Crystals of space group P-42m that contain arsenic: lattice parameter a and formation energy

Each of the 9 crystals of space group P-42m that contain arsenic below appears with its lattice parameter a and formation energy. The values come from calculations with PET-OMat-S in UPET 0.3.1.

```
crystal,a (Å),formation energy (eV/atom)
B4SbAs2P,4.8717,0.0686
Al4SbAs2P,5.8016,-0.3956
Ga4SbAs2P,5.8152,-0.2685
Mg2CdCu3As4,5.8808,-0.0520
Al4Sb2AsP,5.9143,-0.3018
Ga4Sb2AsP,5.9269,-0.2093
MgZn5As4,6.0990,-0.0609
In4SbAs2P,6.2513,-0.1783
Mg3Cd3As4,6.3860,-0.1761
```

We find no clear connection between the formation energy and the lattice parameter a among these crystals. Replacing one element by the next in its group raises the lattice parameter a each time: B4SbAs2P 4.8717 Å, Al4SbAs2P 5.8016 Å, Ga4SbAs2P 5.8152 Å, In4SbAs2P 6.2513 Å.